The table below lists the shear modulus and band gap of 8 crystals with the half-Heusler structure, all calculated with PBE in Quantum ESPRESSO 7.5. It is worth knowing that PBE usually underestimates band gaps compared with measurements.

\begin{tabular}{lrr}
\hline
crystal & shear modulus (GPa) & band gap (eV) \\
\hline
CuPtSb & 5 & 0.000 \\
YPdBi & 37 & 0.000 \\
YPtBi & 41 & 0.000 \\
YNiBi & 49 & 0.203 \\
ZrCoAs & 82 & 1.218 \\
HfNiGe & 82 & 0.565 \\
ZrCoP & 82 & 1.297 \\
VCoSi & 105 & 0.563 \\
\hline
\end{tabular}

The shear modulus and the band gap tend to rise together in this table, although not without exception. Not every pair follows this. The band gap of VCoSi (0.563 eV) is smaller than that of ZrCoAs (1.218 eV), even though VCoSi has a higher shear modulus, 105 GPa against 82 GPa. Look at YNiBi 49 GPa, YPdBi 37 GPa, YPtBi 41 GPa. One element moves down its group each time, yet the shear modulus does not change in a single direction. The shear modulus ranges from 5 GPa for CuPtSb up to 105 GPa for VCoSi.